# Crystals that contain germanium, formation energy and mean nearest-neighbour distance

For 9 crystals that contain germanium I ran PET-OMAD-S calculations in UPET to get the formation energy and mean nearest-neighbour distance. The values are in the table.

| crystal | formation energy (eV/atom) | mean nearest-neighbour distance (Å) |
|---|---|---|
| PdGe (Pnma) | −0.5181 | 2.49 |
| MgAl2GeN4 (I-4) | −1.0541 | 1.91 |
| Sc2GeS4 (Cmme) | −1.4184 | 2.55 |
| ZnGeAs2 (P-4m2) | −0.1107 | 2.43 |
| SiGe (P-6m2) | 0.0124 | 2.39 |
| Ge3C2 (Cm) | 0.7460 | 1.93 |
| Si4GeSn (C222_1) | 0.0757 | 2.42 |
| GeSn (Pmma) | 0.0549 | 2.59 |
| SiGe5Sn2 (Pm) | 0.0591 | 2.49 |

I get the smallest mean nearest-neighbour distance for MgAl2GeN4 (1.91 Å) and the largest mean nearest-neighbour distance for GeSn (2.59 Å). Sorting by the mean nearest-neighbour distance does not bring the formation energy into any recognisable order. MgAl2GeN4 and Ge3C2 have nearly the same mean nearest-neighbour distance (1.91 Å and 1.93 Å), but clearly different formation energies (−1.0541 eV/atom and 0.7460 eV/atom).